Each row of the table below is one of 7 films that contain sulfur. The columns give the electron affinity, ionisation energy and band gap, which we calculated with PBE in SIESTA. All structures had been relaxed with LDA before we ran the calculations described here.

\begin{tabular}{lrrrrr}
\hline
crystal & crystal structure & film & electron affinity (eV) & ionisation energy (eV) & band gap (eV) \\
\hline
NaNbSeS(11-20) & P-6m2 & 8.5 Å & 3.251 & 3.405 & 0.15 \\
KMo3S3(0001) & P6\_3/m & 8.8 Å & 3.963 & 4.141 & 0.18 \\
Pt2TeSeS2(010) & Cm & 3.8 Å & 4.324 & 4.793 & 0.47 \\
Zr2HfS6(11-20) & P-3m1 & 9.3 Å & 4.585 & 5.072 & 0.49 \\
Ti3S2O4(001) & – & 9 Å, S at the surface & 5.440 & 5.959 & 0.52 \\
Zr2SN2(11-20) & P6\_3/mmc & 7.1 Å & 3.861 & 5.523 & 1.66 \\
LiAgS(100) & Cmcm & 9.0 Å & 2.899 & 5.098 & 2.20 \\
\hline
\end{tabular}

The ionisation energy and the band gap tended to move together. Crystals whose ionisation energy was higher mostly had a band gap that was larger. Not all crystals followed this. Compared with LiAgS(100), Ti3S2O4(001) had a higher ionisation energy, 5.959 eV against 5.098 eV, and still a smaller band gap, 0.52 eV against 2.20 eV. Zr2HfS6(11-20) and LiAgS(100) had nearly the same ionisation energy (5.072 eV and 5.098 eV), but their band gap differed clearly: 0.49 eV against 2.20 eV.